Computed basal-plane Drude plasma energy, bulk modulus and c-axis product of resistivity and mean free path for selected crystals of space group P4/nmm

For this exercise, the basal-plane Drude plasma energy, bulk modulus and c-axis product of resistivity and mean free path of 10 crystals of space group P4/nmm were calculated with r2SCAN, using the unnamed code, and collected in the table below.

```
crystal  basal-plane Drude plasma energy (eV)  bulk modulus (GPa)  c-axis product of resistivity and mean free path (×10⁻¹⁶ Ω m²)
WSiAs                                    4.70               177.8                                                           16.79
TaNbN                                    6.40               269.6                                                           34.99
YTiGa                                    2.88                78.0                                                           23.53
VSiGe                                    4.97               160.4                                                           15.88
RuSiGe                                   3.12               164.3                                                           21.61
MoSiAs                                   4.34               168.4                                                           15.02
NaAlSi                                   1.96                43.9                                                          720.90
YTiSn                                    2.62                81.1                                                           37.46
LaRuC                                    3.42                64.5                                                           15.87
TaRuGe                                   4.43               191.1                                                           12.61
```

Reading down the column, we found the highest bulk modulus for TaNbN (269.6 GPa) and the lowest bulk modulus for NaAlSi (43.9 GPa). When the crystals were compared by bulk modulus and by basal-plane Drude plasma energy, a higher bulk modulus was mostly matched by a higher basal-plane Drude plasma energy. For MoSiAs compared with VSiGe, the tendency was reversed. The bulk modulus was 168.4 GPa against 160.4 GPa, while the basal-plane Drude plasma energy was 4.34 eV against 4.97 eV, so MoSiAs had the higher bulk modulus and still the lower basal-plane Drude plasma energy. The comparison of YTiSn and LaRuC gave a further exception. For YTiSn the bulk modulus came out higher, at 81.1 GPa against 64.5 GPa, and the basal-plane Drude plasma energy came out lower, at 2.62 eV against 3.42 eV.